Calculations with PET-OMat-S in UPET 0.3.1 gave the mean nearest-neighbour distance and surface energy of 10 films with (110) faces. The table shows the results.

```
crystal       crystal structure    film  mean nearest-neighbour distance (Å)  surface energy (J/m²)
TaAlCu2(110)             P4/mmm  10.1 Å                                2.554                  1.776
Ti3Sn(110)                Fm-3m   6.9 Å                                2.797                  1.412
FeCo(110)             CsCl type   5.9 Å                                2.422                  2.346
ZrHfN2(110)              P4/mmm   6.8 Å                                2.239                  1.126
ScAlN2(110)              P4/mmm   6.4 Å                                2.077                  1.021
SrEuO2(110)              P4/mmm   5.1 Å                                2.397                  0.321
In(110)                  I4/mmm  12.2 Å                                3.312                  0.295
TiVSi4(110)                F222   8.1 Å                                2.477                  2.332
VMn(110)              CsCl type   6.0 Å                                2.450                  2.951
Ni2SiGe(110)               Pmm2   9.0 Å                                2.347                  0.796
```

The lowest surface energy belongs to In(110) (0.295 J/m²). The highest belongs to VMn(110) (2.951 J/m²). There is no clear trend between the mean nearest-neighbour distance and the surface energy among these crystals. Compare FeCo(110) and SrEuO2(110). Their mean nearest-neighbour distance is almost equal, at 2.422 Å and 2.397 Å. Their surface energy differs, at 2.346 J/m² and 0.321 J/m².